For 9 single layers, the following table gives the ionisation energy, electron affinity and band gap as calculated with SCAN in VASP. The calculations start from crystal structures relaxed with PBEsol.

```json
[
  {"crystal": "W2MoO6", "ionisation energy (eV)": 6.7, "electron affinity (eV)": 5.4, "band gap (eV)": 1.3},
  {"crystal": "GaIn5Te6", "ionisation energy (eV)": 5.6, "electron affinity (eV)": 3.8, "band gap (eV)": 1.8},
  {"crystal": "GeSe", "ionisation energy (eV)": 4.3, "electron affinity (eV)": 3.3, "band gap (eV)": 1.0},
  {"crystal": "CdI2", "ionisation energy (eV)": 6.6, "electron affinity (eV)": 3.7, "band gap (eV)": 2.9},
  {"crystal": "SiGe10P12C", "ionisation energy (eV)": 5.9, "electron affinity (eV)": 4.4, "band gap (eV)": 1.5},
  {"crystal": "GeS", "ionisation energy (eV)": 4.6, "electron affinity (eV)": 3.2, "band gap (eV)": 1.5},
  {"crystal": "ZrPtSn2S8", "ionisation energy (eV)": 6.8, "electron affinity (eV)": 5.4, "band gap (eV)": 1.4},
  {"crystal": "CrI3", "ionisation energy (eV)": 6.0, "electron affinity (eV)": 4.2, "band gap (eV)": 1.8},
  {"crystal": "MnBi2Te4", "ionisation energy (eV)": 4.8, "electron affinity (eV)": 4.1, "band gap (eV)": 0.8}
]
```

The mean electron affinity is 3.6 eV among the 3 crystals that contain germanium and 4.4 eV among the others. On the whole, the electron affinity rises with the ionisation energy, with some exceptions. The tendency does not hold for CdI2 and SiGe10P12C. With 6.6 eV against 5.9 eV, CdI2 has the higher ionisation energy, yet its electron affinity is smaller: 3.7 eV against 4.4 eV.